For 12 crystals of space group P31c, we worked out the mean nearest-neighbour distance and band gap. The method was r2SCAN, and the program was VASP. The table shows the values.

| crystal | mean nearest-neighbour distance (Å) | band gap (eV) |
|---|---|---|
| Zn3SiGe2C3S3 | 2.0568 | 1.8 |
| Hf3Si3N8 | 1.8165 | 2.8 |
| Sn3N4 | 2.0310 | 0.7 |
| KAlGeO4 | 1.9130 | 4.5 |
| AlGa2Ag3S6 | 2.4187 | 1.5 |
| Si3Ge3N8 | 1.7599 | 4.1 |
| KAlSnO4 | 1.9359 | 3.3 |
| KAlSiO4 | 1.8260 | 5.2 |
| Si3N4 | 1.7267 | 5.3 |
| Bi2O3 | 2.1298 | 2.1 |
| Ge3N4 | 1.8341 | 2.7 |
| Zr3Si3N8 | 1.8228 | 2.4 |

Crystals with a larger band gap mostly have a smaller mean nearest-neighbour distance. This is a trend, not a strict rule. An exception is KAlGeO4. Its band gap is larger than that of Hf3Si3N8, at 4.5 eV against 2.8 eV. Its mean nearest-neighbour distance is larger, though, at 1.9130 Å against 1.8165 Å.

We split the table into two groups. The 3 crystals that contain potassium have a mean band gap of 4.3 eV. The others average 2.6 eV. Si3N4 has the largest band gap in the table, at 5.3 eV. Sn3N4 has the smallest band gap, at 0.7 eV.